### Record of lattice parameter a, minimum optical phonon frequency and maximum zone-centre phonon frequency without LO shift for crystals of space group Pmn2_1 that contain antimony

The table below lists the lattice parameter a, minimum optical phonon frequency and maximum zone-centre phonon frequency without LO shift of 6 crystals of space group Pmn2_1 that contain antimony, all calculated with PET-OMat-S in UPET.

```
crystal	a (Å)	min. optical phonon at Γ (cm⁻¹)	max. phonon at Γ, no LO shift (cm⁻¹)
GaAlSb2	4.39	44	302.2
AlSbAsP	4.01	48	436.8
AlCoAgSb	3.84	29	321.5
GaCoAgSb	3.79	19	229.8
InNiPdSb	3.64	53	202.7
InCoAgSb	3.13	41	232.4
```

At the top of the range for lattice parameter a stood GaAlSb2 with 4.39 Å, and at the bottom stood InCoAgSb with 3.13 Å. Crystals with a larger lattice parameter a mostly had a higher maximum zone-centre phonon frequency without LO shift as well.

GaAlSb2 and AlSbAsP were one exception. Although GaAlSb2 had the larger lattice parameter a (4.39 Å, against 4.01 Å for AlSbAsP), its maximum zone-centre phonon frequency without LO shift of 302.2 cm⁻¹ was lower than the 436.8 cm⁻¹ of AlSbAsP. The series AlCoAgSb 3.84 Å, GaCoAgSb 3.79 Å, InCoAgSb 3.13 Å showed the lattice parameter a falling at each step down the group. The 3 crystals that contain aluminium had a mean lattice parameter a of 4.08 Å. The others had a mean of 3.52 Å.

Calculations like these do not tell whether a crystal can be made. Some of the crystals listed exist only on paper.